# Results for crystals of space group P-62m: band gaps

The band gaps in this table rest on calculations with r2SCAN in Quantum ESPRESSO and cover 9 crystals of space group P-62m. A separate method, PBEsol, supplies the relaxed crystal structures used here. The mean atomic mass does not come from the calculations. It follows from the formula.

```
crystal    mean atomic mass (u)  band gap (eV)
KO                        27.55            2.7
LiO                       11.47            2.5
Ni6BC2                    43.00            0.0
NaO                       19.49            2.4
NbReSi                   102.40            0.0
TiCoSi                    44.96            0.0
Zr3Cu4Si2                 64.89            0.0
BaNaP                     63.76            1.2
NaSrP                     47.19            1.8
```

The band gap and the mean atomic mass mostly run in opposite directions: a larger band gap usually comes with a lower mean atomic mass. Against the trend, the mean atomic mass of BaNaP is higher than that of Ni6BC2, 63.76 u against 43.00 u, although its band gap is larger, 1.2 eV against 0.0 eV. The band gap neither rises nor falls all the way along LiO 2.5 eV, NaO 2.4 eV, KO 2.7 eV, where a single element descends its group. Averaged over the 3 crystals that contain oxygen, the band gap is 2.5 eV. The remaining crystals average 0.5 eV.